# Calculated band gaps of crystals that contain antimony

In the following table I have gathered the band gaps of 7 crystals that contain antimony, which were obtained from HSE06 calculations carried out in PySCF. For the structures, I used geometries that had been relaxed earlier with PBEsol. While the other values come from the calculations, the mean atomic mass is fixed by the formula of each crystal.

```
crystal,structure,mean atomic mass (u),band gap (eV)
In4Sb3P,P-43m,107,0.238
AlGaIn2Sb4,Cm,102,0.504
In4SbAs3,P-43m,101,0.000
InAlSb2,Pmn2_1,96,1.014
Ga4SbAs3,P-43m,78,0.684
Al4SbAs3,P-43m,57,1.402
B4SbAs3,P-43m,49,1.690
```

There is a tendency in the table for a larger band gap to go together with a lower mean atomic mass, even if not every crystal fits it. One exception can be seen when comparing In4Sb3P with In4SbAs3. Although In4Sb3P has the larger band gap (0.238 eV against 0.000 eV), its mean atomic mass of 107 u is higher than that of In4SbAs3, which is 101 u.